**Table of density of states near the Fermi level, longitudinal speed of sound and elastic constant C11 for crystals that contain lead**

For 10 crystals that contain lead, density of states near the Fermi level, longitudinal speed of sound and elastic constant C11 were computed at the PBEsol level with GPAW 26.7.0, as listed below.

```json
[
  {"crystal": "Sc3PbC", "structure": "Pm-3m", "DOS within 0.2 eV of the Fermi level (states/eV per atom)": 0.5, "longitudinal speed of sound (km/s)": 5.8, "C11 (GPa)": 232},
  {"crystal": "BeAg2PbS4", "structure": "I-42m", "DOS within 0.2 eV of the Fermi level (states/eV per atom)": 0.4, "longitudinal speed of sound (km/s)": 4.0, "C11 (GPa)": 77},
  {"crystal": "Ge3Pb", "structure": "P-4m2", "DOS within 0.2 eV of the Fermi level (states/eV per atom)": 0.1, "longitudinal speed of sound (km/s)": 3.7, "C11 (GPa)": 90},
  {"crystal": "CdPbSe2", "structure": "P4/mmm", "DOS within 0.2 eV of the Fermi level (states/eV per atom)": 0.2, "longitudinal speed of sound (km/s)": 3.5, "C11 (GPa)": 94},
  {"crystal": "Cs2CdPbH6", "structure": "Fm-3m", "DOS within 0.2 eV of the Fermi level (states/eV per atom)": 0.1, "longitudinal speed of sound (km/s)": 3.2, "C11 (GPa)": 54},
  {"crystal": "CdPbTe2", "structure": "R-3m", "DOS within 0.2 eV of the Fermi level (states/eV per atom)": 0.1, "longitudinal speed of sound (km/s)": 3.1, "C11 (GPa)": 74},
  {"crystal": "HgPbTe2", "structure": "P4/mmm", "DOS within 0.2 eV of the Fermi level (states/eV per atom)": 0.4, "longitudinal speed of sound (km/s)": 2.8, "C11 (GPa)": 70},
  {"crystal": "CaPb3", "structure": "Cu3Au type", "DOS within 0.2 eV of the Fermi level (states/eV per atom)": 0.4, "longitudinal speed of sound (km/s)": 2.7, "C11 (GPa)": 63},
  {"crystal": "LiPb", "structure": "CsCl type", "DOS within 0.2 eV of the Fermi level (states/eV per atom)": 0.3, "longitudinal speed of sound (km/s)": 2.6, "C11 (GPa)": 51},
  {"crystal": "CaPbBi2", "structure": "P4/mmm", "DOS within 0.2 eV of the Fermi level (states/eV per atom)": 0.6, "longitudinal speed of sound (km/s)": 2.6, "C11 (GPa)": 58}
]
```

The elastic constant C11 is highest for Sc3PbC at 232 GPa and lowest for LiPb at 51 GPa. A higher elastic constant C11 tends to go with a higher longitudinal speed of sound in this set. CdPbSe2 and BeAg2PbS4 go against this: CdPbSe2 has the higher elastic constant C11 (94 GPa against 77 GPa), yet its longitudinal speed of sound is lower, 3.5 km/s against 4.0 km/s.